# Data memo: mean nearest-neighbour distance and maximum zone-centre phonon frequency without LO shift of crystals that contain zinc

The table lists the mean nearest-neighbour distance and maximum zone-centre phonon frequency without LO shift of 10 crystals that contain zinc, calculated with PET-OMat-S in UPET 0.3.1. The mean atomic mass is given for reference. It comes from the formula, not from the calculations.

| crystal | structure | mean nearest-neighbour distance (Å) | max. phonon at Γ, no LO shift (cm⁻¹) | mean atomic mass (u) |
|---|---|---|---|---|
| MgZnTe2O8 | P2 | 1.943 | 754.31 | 39 |
| La2NbZnO6 | P4/mmm | 2.146 | 648.98 | 53 |
| HfZnN2 | I4_1/amd | 2.191 | 562.66 | 68 |
| Zn5CuO6 | P3m1 | 1.992 | 515.61 | 41 |
| MgZnCd2O4 | Amm2 | 2.063 | 493.02 | 47 |
| Zn2TeS | P6_3mc | 2.447 | 305.62 | 73 |
| MgZn3CdTe5 | R3m | 2.709 | 268.35 | 97 |
| Zn2NiAuGe2 | R3m | 2.454 | 249.51 | 89 |
| ZnCdHgTe3 | Imm2 | 2.784 | 164.06 | 127 |
| ZnAu3 | Cu3Au type | 2.896 | 135.26 | 164 |

As a rule, the maximum zone-centre phonon frequency without LO shift is lower for the crystals whose mean atomic mass is higher. One exception is La2NbZnO6 against Zn5CuO6: La2NbZnO6 has the higher mean atomic mass (53 u against 41 u), yet its maximum zone-centre phonon frequency without LO shift is higher (648.98 cm⁻¹ against 515.61 cm⁻¹). Another deviation occurs between HfZnN2 and MgZnCd2O4. The mean atomic mass is higher for HfZnN2 (68 u) than for MgZnCd2O4 (47 u), whereas the maximum zone-centre phonon frequency without LO shift is higher for HfZnN2 (562.66 cm⁻¹) than for MgZnCd2O4 (493.02 cm⁻¹). The 4 crystals that contain oxygen have a mean maximum zone-centre phonon frequency without LO shift of 602.98 cm⁻¹. The others average 280.91 cm⁻¹. Calculations of this kind say nothing about whether each crystal can be made, and some of these crystals exist only on paper.